# Computed minimum direct gap, effective hole mass and effective electron mass of selected crystals of four elements

The table lists the minimum direct gap, effective hole mass and effective electron mass of 10 crystals of four elements, calculated with MS2 in GPAW 26.7.0. The geometries were taken from earlier relaxations with r2SCAN. The mean atomic mass is not a result of the calculations. It follows directly from the chemical formula. The calculations say nothing about whether all of these crystals can be made, and some of them exist only on paper.

```
crystal,structure,minimum direct gap (eV),hole mass (mₑ),mean atomic mass (u),electron mass (mₑ)
AlGaIn2O6,Cm,1.809,2.05,42.23,0.22
Sc2GaInSe6,R3,1.267,1.35,74.83,0.28
Si2GeSnO8,Imm2,3.146,1.36,31.29,0.30
LuAlGa2O6,R3,3.557,2.05,43.74,0.31
Sc2GaInO6,R3,3.530,2.04,37.04,0.41
HfAl2PbO6,P4/mmm,3.010,0.44,53.56,0.49
CaHfAl2O6,P4/mmm,3.109,0.81,36.85,0.58
Tl2GeSnCl6,Pm,3.143,1.09,81.28,1.09
TiSi2GeO8,Imm2,2.291,1.46,25.39,1.39
TaNb2VO10,Pm,2.046,2.48,41.26,1.97
```

The values show no clear connection between effective hole mass and mean atomic mass. With 2.48 mₑ, TaNb2VO10 has the largest effective hole mass in the table, while HfAl2PbO6 has the smallest, 0.44 mₑ.